The table lists the density of states near the Fermi level and mean nearest-neighbour distance of 12 crystals of space group P6_3/mmc, calculated with PBE in SIESTA 5.4.2.

\begin{tabular}{lrr}
\hline
crystal & DOS within 0.2 eV of the Fermi level (states/eV per atom) & mean nearest-neighbour distance (Å) \\
\hline
Nb2CS & 0.4 & 2.32 \\
La & 1.6 & 3.74 \\
CdAg3 & 0.2 & 2.93 \\
RuMoN2 & 0.8 & 2.15 \\
CrMoN2 & 0.6 & 2.07 \\
TaSnS2 & 0.3 & 2.58 \\
Cd & 0.3 & 3.08 \\
Mg3Ir & 0.4 & 2.81 \\
Sc2Al & 1.2 & 2.92 \\
Al3Ir & 0.3 & 2.68 \\
WN & 0.3 & 2.18 \\
SrPtAs & 0.7 & 2.79 \\
\hline
\end{tabular}

Within this set, the mean nearest-neighbour distance shows no consistent dependence on the density of states near the Fermi level. Of all entries, the density of states near the Fermi level is highest for La, at 1.6 states/eV per atom, and lowest for CdAg3, at 0.2 states/eV per atom.